# Table of lattice parameter a and density for crystals of space group P3m1

Here we collect calculated lattice parameter a and density for 8 crystals of space group P3m1. The calculations used BLYP and were run in VASP. The mean atomic mass in the table is not a result of the calculations. It follows directly from the formula.

```
crystal   a (Å)  mean atomic mass (u)  density (g/cm³)
B2PN     2.9321                    17            3.035
SiGe     4.0248                    50            3.624
GaAlN2   3.1994                    31            4.492
MgZrN2   3.3250                    36            4.520
MgSnN2   3.4949                    43            4.746
AlB2Sb3  4.0157                    69            4.923
ZrZnN2   3.3353                    46            5.903
ZrCuN2   3.3286                    46            5.991
```

The mean atomic mass and the lattice parameter a tend to go together in this table: a higher mean atomic mass usually comes with a larger lattice parameter a. ZrCuN2 and MgSnN2 go against this trend. ZrCuN2 has the higher mean atomic mass of the two (46 u against 43 u), yet its lattice parameter a (3.3286 Å) is smaller than that of MgSnN2 (3.4949 Å). Looking at the lattice parameter a column, the largest value is 4.0248 Å for SiGe and the smallest is 2.9321 Å for B2PN.